Below are effective electron mass, band gap and density for 14 crystals that contain zinc. They come from calculations with PBE+D3(BJ), carried out in VASP.

| crystal | electron mass (mₑ) | band gap (eV) | density (g/cm³) |
|---|---|---|---|
| MgZnBrN (R3m) | 0.2 | 1.183 | 5.1 |
| MgZnSn2O4 (P4/nmm) | 0.4 | 1.374 | 5.5 |
| ZnSn5O6 (Cm) | 0.3 | 0.700 | 6.0 |
| ZnO (rock salt) | 0.2 | 0.806 | 6.8 |
| ZnCl2 (Ibam) | 0.5 | 4.149 | 2.9 |
| Zn2PI (R3m) | 0.2 | 0.861 | 4.8 |
| ZnGa2S4 (R-3m) | 0.2 | 1.054 | 3.9 |
| Zn8Se3S5 (P3m1) | 0.1 | 1.448 | 4.6 |
| ZnSn7O8 (Pmm2) | 0.4 | 0.621 | 6.1 |
| MgZnO2 (Pmn2_1) | 0.3 | 1.796 | 4.0 |
| Zn4Te2SeS (P3m1) | 0.1 | 0.397 | 5.3 |
| ZnSn5O6 (Pm) | 0.4 | 0.579 | 6.0 |
| Mg2ZnO3 (I4/mmm) | 0.3 | 2.389 | 4.7 |
| MgZn2PbTe4 (P-4m2) | 0.2 | 0.769 | 5.4 |

The largest band gap in the table belongs to ZnCl2 (4.149 eV), the smallest to Zn4Te2SeS (0.397 eV). On the whole, the density falls as the band gap rises: where the band gap is larger, the density is mostly lower. ZnO and Zn4Te2SeS go against this tendency. ZnO has the larger band gap (0.806 eV against 0.397 eV), yet its density is higher (6.8 g/cm³ against 5.3 g/cm³).